Computed band gap and effective electron mass for crystals that contain calcium

For 7 crystals that contain calcium, the table gives the band gap and effective electron mass as calculated with PBE in SIESTA. Prior to these calculations, the structures were relaxed with PBEsol. Unlike the other columns, the mean atomic mass follows directly from the formula.

\begin{tabular}{lrrr}
\hline
crystal & mean atomic mass (u) & band gap (eV) & electron mass (mₑ) \\
\hline
BaCaTi2O6 (P4/mmm) & 37 & 1.83 & 0.6 \\
SrCaO2 (Pnma) & 40 & 3.26 & 0.6 \\
Ca2ZrHfO6 (P4/mmm) & 45 & 3.40 & 0.5 \\
BaCaZr2O6 (Amm2) & 46 & 3.33 & 0.8 \\
SrCaHf2O6 (P4/mmm) & 58 & 3.71 & 0.5 \\
CaHf2PbO6 (P4/mmm) & 70 & 3.28 & 0.6 \\
Ca4BiSbO (I4mm) & 72 & 0.88 & 0.2 \\
\hline
\end{tabular}

Of all entries, SrCaHf2O6 has the largest band gap and Ca4BiSbO the smallest band gap, with 3.71 eV and 0.88 eV. In this set, the effective electron mass does not follow the band gap in any clear way. For the 3 crystals that contain hafnium, the mean band gap is 3.46 eV, compared with 2.33 eV for the rest.

With PBE, band gaps usually come out smaller than in measurements.